# Bulk modulus and shear modulus of crystals that contain nickel

Below are 16 crystals that contain nickel with their bulk modulus and shear modulus. All values were calculated with PET-OMat-S using UPET 0.3.1.

```
crystal              bulk modulus (GPa)  shear modulus (GPa)
CoNiSn8 (C222)                       53                 29.1
Zr12MnNiTe4 (P-62m)                 105                 44.6
Ga2Ni6P (P-62m)                     167                 57.1
Co3NiAu2Sn2 (Fmmm)                  145                 59.1
ZrHfNi2Si4 (Pm)                     140                 59.2
TiNiSi2 (Pmmn)                      139                 61.2
MnFeNi3Cu3 (P-4m2)                  152                 62.9
Fe6Co4NiPd (I4/mmm)                 171                 66.3
CoNiCu2 (Imm2)                      171                 66.9
MnCoNi3Pd3 (P4mm)                   153                 72.8
MnNi4PdPt2 (Pmm2)                   169                 75.2
V3NiSi4 (R3)                        168                 78.8
MnCo2Ni4Pt (Pmm2)                   170                 84.9
Ni9PtRu2 (P4/mmm)                   204                 87.5
CoNi2 (C2/m)                        189                 96.5
CoNiRu (I4mm)                       187                111.5
```

On the whole, sorting by bulk modulus also sorts by shear modulus, with some departures. Fe6Co4NiPd goes against this: its bulk modulus is higher than that of V3NiSi4 (171 GPa against 168 GPa), yet its shear modulus is lower (66.3 GPa against 78.8 GPa). Shear modulus ranges from 29.1 GPa for CoNiSn8 to 111.5 GPa for CoNiRu.